Using LDA in GPAW 26.7.0, we obtain the density and volume per atom of 12 crystals that contain nitrogen. The table below lists the results.

```
crystal     structure  density (g/cm³)  volume per atom (Å³)
Si2GeN4        P2_1/m              4.0                 10.96
Li7Au2N3         R-3m              6.0                 11.19
CuAsN2          I-42d              6.4                 10.79
NbN            I4_1md              8.5                 10.38
FeN       zinc blende              6.5                  8.96
Hf2CN          P4/mmm             13.7                 11.58
Sr2NCl           R-3m              4.3                 21.59
ZrSiN2O            Cc              3.6                 14.97
WMoN2           P-6m2             13.1                  9.78
BC2N           P222_1              3.6                  5.70
TiGaN2         P4/mmm              6.4                  9.43
NbN         rock salt              8.7                 10.22
```

Across the table, the density gives no clear indication of the volume per atom. Density depends only on the mean atomic mass and the volume per atom. In units of u and Å³, the density in g/cm³ is 1.6605 times mass over volume.